## Crystals of four elements: mean nearest-neighbour distance and maximum zone-centre phonon frequency without LO shift

Here are 17 crystals of four elements, each with its mean nearest-neighbour distance and maximum zone-centre phonon frequency without LO shift. None of these numbers is measured. They come from PBEsol calculations that I ran in the unnamed plane-wave code.

| crystal | structure | mean nearest-neighbour distance (Å) | max. phonon at Γ, no LO shift (cm⁻¹) |
|---|---|---|---|
| AlGa2InS6 | R3 | 2.400 | 373 |
| WMoSiC | P3m1 | 2.277 | 618 |
| Th2PIO2 | P4mm | 2.602 | 485 |
| AuPd2SnSb | P3m1 | 2.697 | 195 |
| Mg2ScTaO6 | P4/mmm | 2.067 | 836 |
| Cd5Te2Se2S | R3m | 2.649 | 267 |
| Cu2GePbS4 | I-4 | 2.347 | 343 |
| Sr4TiSnO8 | C2/m | 2.105 | 788 |
| BaNa2SiS4 | I-42m | 2.412 | 498 |
| ZrHfTa2Si2 | Fmm2 | 2.651 | 401 |
| ZrAlCN | P4/mmm | 2.208 | 610 |
| ScPSe2S2 | C2 | 2.176 | 553 |
| GaIn2As2P | I-4m2 | 2.512 | 312 |
| ZnCd3Te2Se2 | P3m1 | 2.637 | 192 |
| SrZrNi4P4 | C2/m | 2.346 | 418 |
| TiGeP2O | Cc | 1.992 | 717 |
| BaCaTi2O6 | I-42m | 2.088 | 784 |

The maximum zone-centre phonon frequencies without LO shift range from 192 cm⁻¹ for ZnCd3Te2Se2 up to 836 cm⁻¹ for Mg2ScTaO6. I see a general tendency for the maximum zone-centre phonon frequency without LO shift to be lower when the mean nearest-neighbour distance is larger. It is a tendency, not a law.

The tendency does not hold for Th2PIO2 compared with Cu2GePbS4. Although the mean nearest-neighbour distance of Th2PIO2 is larger (2.602 Å against 2.347 Å), its maximum zone-centre phonon frequency without LO shift, 485 cm⁻¹, is higher than the 343 cm⁻¹ of Cu2GePbS4. If I separate the 3 crystals that contain titanium from the others, their mean maximum zone-centre phonon frequency without LO shift comes to 763 cm⁻¹, compared with 436 cm⁻¹.